**Comparing crystals that contain nitrogen by densities of states near the Fermi level**

Here the calculated densities of states near the Fermi level are shown for 11 crystals that contain nitrogen. The values come from PW91 calculations carried out in FLEUR. The calculations start from structures that were relaxed earlier with PBE. The mean atomic mass is taken from the formula of each crystal and does not come from the calculations.

| crystal | structure | mean atomic mass (u) | DOS within 0.2 eV of the Fermi level (states/eV per atom) |
|---|---|---|---|
| VN | rock salt | 32.5 | 0.9 |
| Mn2Co2N | Cmmm | 48.3 | 0.7 |
| ZrNbN2 | P4/mmm | 53.0 | 0.5 |
| Ta2MoN3 | P-6 | 83.3 | 0.4 |
| ZrWMo2N4 | P-3m1 | 65.4 | 0.4 |
| ZrHf2Nb2N5 | R-3m | 70.4 | 0.4 |
| ZrHfN2 | P4/nmm | 74.4 | 0.3 |
| ZrN | NiAs type | 52.6 | 0.3 |
| TaN | NiAs type | 97.5 | 0.2 |
| TaMoCN | Pmm2 | 75.7 | 0.1 |
| TaNbN2 | Pmm2 | 75.5 | 0.1 |

If only the 4 crystals that contain tantalum are considered, the mean density of states near the Fermi level is 0.2 states/eV per atom. The remaining crystals give a mean of 0.5 states/eV per atom. Across most of the table, the crystals with a higher density of states near the Fermi level are the ones with a lower mean atomic mass. This does not hold for Ta2MoN3 and ZrHfN2. Although Ta2MoN3 has the higher density of states near the Fermi level of the two (0.4 states/eV per atom against 0.3 states/eV per atom), its mean atomic mass is higher, at 83.3 u against 74.4 u. ZrHf2Nb2N5 and ZrN also depart from the tendency: the density of states near the Fermi level is higher for ZrHf2Nb2N5 (0.4 states/eV per atom) than for ZrN (0.3 states/eV per atom), whereas the mean atomic mass is higher for ZrHf2Nb2N5 (70.4 u) than for ZrN (52.6 u).